For 7 crystals of space group Pmmn that contain oxygen, the volume per atom, maximum atomic spin moment and formation energy listed here come from calculations with PBE+U, carried out in VASP.

```
crystal	volume per atom (Å³)	max. spin moment of an atom (μB)	formation energy (eV/atom)
Na3Cr4O8	11.48	2.9	-2.213
NaMnCoO4	11.54	3.1	-1.773
SrCr3O7	13.98	2.4	-2.154
CaCrFeO4	12.35	4.2	-2.453
SrVCr2O7	14.37	2.1	-2.333
Na5VO4	15.04	1.9	-1.809
SrV3O7	14.65	1.1	-2.710
```

The largest maximum atomic spin moment in the table belongs to CaCrFeO4, at 4.2 μB, while SrV3O7 sits at the other end with 1.1 μB. As a rule, crystals with a larger maximum atomic spin moment here have a smaller volume per atom, though the pattern is not without exceptions. Not every crystal follows suit. Although CaCrFeO4 exceeds Na3Cr4O8 in maximum atomic spin moment, with 4.2 μB against 2.9 μB, its volume per atom of 12.35 Å³ is larger than that of Na3Cr4O8, which is 11.48 Å³.